# Results for lattice parameter a and formation energy of crystals of space group P4mm that contain chlorine

The table lists the lattice parameter a and formation energy of 8 crystals of space group P4mm that contain chlorine, as calculated with PBE in GPAW 26.7.0.

```
crystal       a (Å)  formation energy (eV/atom)
Cs2Li2Br3Cl   5.192                       -1.80
CsSrICl2      5.705                       -2.17
Cs2Sn2Br3Cl3  5.757                       -1.41
Cs2BrCl       4.293                       -1.91
Zr2Ge2PCl     3.691                       -0.87
NaBiCl2F2     4.025                       -1.87
CsTlBrCl      4.855                       -1.47
CsRbClF       4.465                       -2.27
```

For Cs2Sn2Br3Cl3 a lattice parameter a of 5.757 Å was obtained, the largest in the set, and for Zr2Ge2PCl one of 3.691 Å, the smallest. The lattice parameter a does not follow the formation energy in any clear way here.